Table of formation energy and mean nearest-neighbour distance for crystals of two elements

This table covers 8 crystals of two elements. The formation energy and mean nearest-neighbour distance shown for each were calculated with PET-OMat-S, with UPET as the code.

| crystal | structure | formation energy (eV/atom) | mean nearest-neighbour distance (Å) |
|---|---|---|---|
| CrGa4 | Im-3m | -0.129 | 2.4557 |
| GeTe | Pnma | -0.088 | 2.8324 |
| Pt3Ge2 | Cmcm | -0.432 | 2.5819 |
| HoSb | rock salt | -1.105 | 3.0887 |
| Hf3C2 | P4/mbm | -0.345 | 2.3666 |
| LaSi2 | I4_1/amd | -0.660 | 2.6229 |
| SiC | Iba2 | 0.419 | 1.7446 |
| LaCl3 | Fm-3m | -2.248 | 3.0865 |

Broadly speaking, the crystals whose mean nearest-neighbour distance is larger are the ones whose formation energy is lower. The trend does not hold for GeTe and Pt3Ge2. The mean nearest-neighbour distance is 2.8324 Å for GeTe and 2.5819 Å for Pt3Ge2, while the formation energy is -0.088 eV/atom for GeTe, which is higher than the -0.432 eV/atom of Pt3Ge2. The largest mean nearest-neighbour distance in the table belongs to HoSb (3.0887 Å), and the smallest to SiC (1.7446 Å).